# Fermi velocity and density of states near the Fermi level of crystals that contain carbon

For this exercise I calculated the Fermi velocity and density of states near the Fermi level of 8 crystals that contain carbon with PBE, running VASP, and collected the results in the table below. The crystal structures come from an earlier relaxation with PBEsol. The formula alone fixes the mean atomic mass, so this column does not depend on the calculations.

```
crystal,structure,mean Fermi velocity (×10⁵ m/s),DOS within 0.2 eV of the Fermi level (states/eV per atom),mean atomic mass (u)
TaVC2,R3m,3.41,0.55,64.0
Ta2C,CdI2 type,4.49,0.23,124.6
TiNbC,P3m1,2.62,0.97,50.9
TaNbC2,P4/mmm,8.62,0.33,74.5
TiNbCN,P3m1,2.46,0.73,41.7
NbC,zinc blende,5.41,0.49,52.5
W2C,CdI2 type,6.88,0.47,126.6
NbC,NiAs type,5.07,0.46,52.5
```

The Fermi velocity ranges from 2.46 ×10⁵ m/s for TiNbCN up to 8.62 ×10⁵ m/s for TaNbC2. I see a tendency for mean atomic mass and Fermi velocity to go up together, with some exceptions. Among the exceptions I count Ta2C and NbC (zinc blende). Here the crystal with the higher mean atomic mass, Ta2C (124.6 u against 52.5 u), has the lower Fermi velocity (4.49 ×10⁵ m/s against 5.41 ×10⁵ m/s).